**Crystals that contain nickel: density of states near the Fermi level, formation energy, mean nearest-neighbour distance and density**

This table shows the density of states near the Fermi level, formation energy, mean nearest-neighbour distance and density of 12 crystals that contain nickel. None of the values is measured: all were calculated in VASP 6.6.1 with r2SCAN. The calculations describe each crystal as if it existed, but they do not show that it can be made, and some of these crystals exist only on paper.

```
crystal	structure	DOS within 0.2 eV of the Fermi level (states/eV per atom)	formation energy (eV/atom)	mean nearest-neighbour distance (Å)	density (g/cm³)
LaNiO3	R-3c	0.30	-2.503	2.033	7.3
CoNiAsP	Pmm2	0.56	-0.325	2.324	7.2
NiPdIrSi6	Imm2	0.16	-0.373	2.365	6.6
NiPt2RuSi4	Pm	0.34	-0.654	2.370	9.8
NiPtGe2	Pmn2_1	0.32	-0.366	2.424	11.1
Ti2NiSi6	I4/mmm	0.41	-0.362	2.434	3.9
NiPd2MoGe2	P-4m2	0.99	-0.124	2.487	9.6
InNi4Bi	P-6m2	0.69	0.117	2.518	10.8
MgGaNi2	Heusler	0.59	-0.326	2.533	7.0
NiGe	CsCl type	0.45	0.025	2.543	8.6
Li4NiHg2Sn	R3m	0.32	-0.335	2.641	7.7
NiAg2Sn	P4/nmm	0.41	0.016	2.712	9.8
```

There is a tendency in the table for the density of states near the Fermi level to be higher where the formation energy is higher. An exception is NiAg2Sn. Its formation energy (0.016 eV/atom) is higher than that of MgGaNi2 (-0.326 eV/atom), while its density of states near the Fermi level (0.41 states/eV per atom) is lower than that of MgGaNi2 (0.59 states/eV per atom). Among the crystals, 3 contain silicon. Their mean density of states near the Fermi level is 0.30 states/eV per atom, against 0.51 states/eV per atom for the other crystals.